Below you'll find the density and mean nearest-neighbour distance of 14 crystals of space group P-3m1 that contain oxygen. Everything was calculated in UPET at the PET-MAD-S 1.6+D3(BJ) level. The mean atomic mass follows directly from the chemical formula, so no calculation was needed for it.

```
crystal	mean atomic mass (u)	density (g/cm³)	mean nearest-neighbour distance (Å)
MgH2O2	11.7	2.48	1.184
ZrP2H2O6	22.8	2.96	1.524
Mg2GeO4	26.5	4.06	1.843
ZnH2O2	19.9	4.18	1.191
Sc2O3	27.6	4.20	2.093
CdH2O2	29.3	4.98	1.232
NiO2	30.2	5.05	1.857
Al2GaInO6	33.5	5.49	1.908
AlGaCu2O4	36.0	5.80	1.872
Zr2TiO6	36.3	5.84	2.112
Ba3ZrTi2O9	49.5	6.20	2.161
La2O3	65.2	6.72	2.421
WMoO4	57.3	8.19	2.033
Hf2SnO6	63.5	9.84	2.177
```

Hf2SnO6 has the highest density here, 9.84 g/cm³. At the other end is MgH2O2, with 2.48 g/cm³. In most cases, a crystal with a higher density also has a higher mean atomic mass. ZnH2O2 and ZrP2H2O6 don't follow the trend. The density of ZnH2O2 is 4.18 g/cm³, that of ZrP2H2O6 2.96 g/cm³, yet ZnH2O2 has the lower mean atomic mass: 19.9 u against 22.8 u. For ZrP2H2O6, the heavier atoms would point to a higher density, but they are spread out more, 12.79 Å³ per atom versus 7.91 Å³ for ZnH2O2. With density being mean atomic mass over volume per atom, that makes ZrP2H2O6 the less dense one. If you split off the 4 crystals that contain hydrogen, their average density is 3.65 g/cm³, compared with 6.14 g/cm³ for the others.